## Computed net spin moment per atom and density of states near the Fermi level for a set of crystals of space group P4/mmm

For 11 crystals of space group P4/mmm, we report the net spin moment per atom and density of states near the Fermi level as obtained from calculations with revPBE, run in FLEUR MaX-R8.1. Structural relaxation was done in a separate, earlier step with PBE, and the values here were computed on the resulting structures. The mean atomic mass is included for reference and comes from the formula, not from the calculations.

```
crystal    net moment per atom (μB)  mean atomic mass (u)  DOS within 0.2 eV of the Fermi level (states/eV per atom)
Mn2PdPt                       2.248                   103                                                       0.52
Mn2PdIr                       2.183                   102                                                       0.70
Mn3Zn2Tl                      1.734                    83                                                       0.67
FePd                          1.657                    81                                                       0.68
Mn3Zn2In                      1.514                    68                                                       0.70
Ba2TaRuO6                     0.106                    65                                                       0.28
MnGa                          1.254                    62                                                       0.47
Mn3Zn2Ga                      1.418                    61                                                       0.66
Ba2TaFeO6                     0.432                    61                                                       0.23
Mn3Zn2Al                      1.400                    54                                                       0.71
TiCrCN                        0.601                    31                                                       0.55
```

The mean atomic masses and net spin moments per atom in the table broadly rise together, so that a crystal with a higher mean atomic mass usually also has a larger net spin moment per atom. One departure from this trend is Ba2TaRuO6: its mean atomic mass of 65 u is higher than that of Mn3Zn2Al (54 u), yet its net spin moment per atom, 0.106 μB, is smaller than the 1.400 μB of Mn3Zn2Al. The 7 crystals that contain manganese have a mean net spin moment per atom of 1.679 μB, compared with 0.699 μB for the rest. Of all entries, Mn2PdPt has the largest net spin moment per atom, at 2.248 μB, while Ba2TaRuO6 has the smallest net spin moment per atom, at 0.106 μB. The net spin moment per atom increases throughout the series Mn3Zn2Al 1.400 μB, Mn3Zn2Ga 1.418 μB, Mn3Zn2In 1.514 μB, Mn3Zn2Tl 1.734 μB, in which only one element changes, going down its group.